# Calculated mean nearest-neighbour distance and density of crystals that contain arsenic

UPET 0.3.1 calculations at the PET-OMat-S level were carried out for 15 crystals that contain arsenic, and the resulting mean nearest-neighbour distance and density are tabulated below. Unlike the other values, the mean atomic mass follows from the chemical formula.

| crystal | structure | mean nearest-neighbour distance (Å) | mean atomic mass (u) | density (g/cm³) |
|---|---|---|---|---|
| B2AsN | R3m | 1.728 | 27.64 | 4.62 |
| NaAsH6 | R-3m | 1.737 | 12.99 | 2.22 |
| Al2In4As3N3 | P3m1 | 2.240 | 65.00 | 5.33 |
| Al2GaAs2P | P3m1 | 2.434 | 50.75 | 3.72 |
| Al2Ga2As3P | Pm | 2.436 | 56.14 | 4.07 |
| Al3InAs2P2 | Pmm2 | 2.446 | 50.94 | 3.61 |
| GaInAsP | Pm | 2.460 | 72.61 | 4.82 |
| Ga4SbAs3 | Pmm2 | 2.517 | 78.18 | 5.13 |
| Ta2Nb2AsP3 | Pmm2 | 2.551 | 89.44 | 9.03 |
| Ga4In2SbAs5 | P3m1 | 2.559 | 83.74 | 5.20 |
| AlGaIn4As5P | Cm | 2.561 | 80.13 | 4.93 |
| K2SnBiAsS6 | P3 | 2.598 | 61.20 | 3.65 |
| K4Na2Al2AsP3 | Cm | 2.814 | 35.35 | 2.23 |
| CsNa2As | Heusler | 3.378 | 63.45 | 3.55 |
| CsBa2AsBr2 | P-6m2 | 3.453 | 107.05 | 4.17 |

Among the crystals listed, Ta2Nb2AsP3 has the highest density, at 9.03 g/cm³, and NaAsH6 the lowest, at 2.22 g/cm³. The mean atomic mass is mostly higher where the density is higher. Against this trend, the mean atomic mass of B2AsN (27.64 u) is lower than that of CsNa2As (63.45 u), even though the density of B2AsN (4.62 g/cm³) is higher than that of CsNa2As (3.55 g/cm³). That CsNa2As is less dense than B2AsN in spite of its heavier atoms is due to the space those atoms occupy. The volume per atom is 29.683 Å³, compared with 9.927 Å³ for B2AsN, and since density is the mean atomic mass divided by the volume per atom, this is sufficient to make CsNa2As the less dense crystal. Averaged over the 3 crystals that contain sodium, the density is 2.67 g/cm³. For the other crystals the average is 4.86 g/cm³.